# Tabulated density of states near the Fermi level and change in volume per atom of calcium-doped crystals

For 6 calcium-doped crystals, the density of states near the Fermi level and change in volume per atom were calculated with PBEsol in Quantum ESPRESSO 7.5. The results are given in the following table.

\begin{tabular}{lrrrr}
\hline
crystal & crystal structure & defect & DOS within 0.4 eV of the Fermi level (states/eV per atom) & change in volume (\%) \\
\hline
Cu3Ag2Se4 & P-43m & Ca-doped, cell of 36 atoms & 0.63 & 1.73 \\
Sr2TiNbO6 & I4/m & Ca-doped, cell of 30 atoms & 0.22 & -0.89 \\
La2MnCoSi2 & P-4m2 & Ca-doped, cell of 24 atoms & 0.86 & -0.70 \\
BaAlSi & P-6m2 & Ca-doped, cell of 24 atoms & 0.50 & -2.22 \\
YB6 & Pm-3m & Ca-doped, cell of 28 atoms & 0.11 & 0.72 \\
SrCd & CsCl type & Ca-doped, cell of 32 atoms & 0.71 & -0.83 \\
\hline
\end{tabular}

Comparing density of states near the Fermi level with change in volume per atom across the table does not reveal a consistent trend. At 0.86 states/eV per atom, the density of states near the Fermi level of Ca-doped La2MnCoSi2 is the highest in this set. That of Ca-doped YB6, at 0.11 states/eV per atom, is the lowest.